The workflow computed Debye temperature and Fermi velocity for 12 crystals of three elements. It used rev-vdW-DF2 as the method and CP2K 2026.2 as the program. The results are collected in the following table.

| crystal | elastic Debye temperature (K) | mean Fermi velocity (×10⁵ m/s) |
|---|---|---|
| Li2AlAg (F-43m) | 350.9 | 9.900 |
| LiIn2Ir (Heusler) | 245.3 | 8.716 |
| LiIn2Rh (Heusler) | 265.5 | 8.510 |
| TaW2Mo (F-43m) | 360.5 | 7.530 |
| ZrTaC2 (R-3m) | 643.2 | 7.370 |
| TaNbW2 (F-43m) | 290.8 | 6.941 |
| TiMoN2 (P4/mmm) | 640.9 | 5.421 |
| Cd2TeS (P4/mmm) | 236.8 | 4.964 |
| ZrTiC2 (P4/mmm) | 783.3 | 4.814 |
| Cd2TeSe (P4/mmm) | 212.3 | 4.545 |
| Sc2ZnPd (Heusler) | 326.3 | 4.446 |
| TiAlC2 (P4/mmm) | 798.7 | 4.264 |

In this table, the Debye temperature and the Fermi velocity show no clear relation. For TiAlC2, the Debye temperature is 798.7 K. No other crystal in the table reaches this value. At the other end, Cd2TeSe has the lowest Debye temperature, 212.3 K. The 3 crystals that contain carbon have a mean Debye temperature of 741.7 K. The other crystals have a mean Debye temperature of 325.5 K.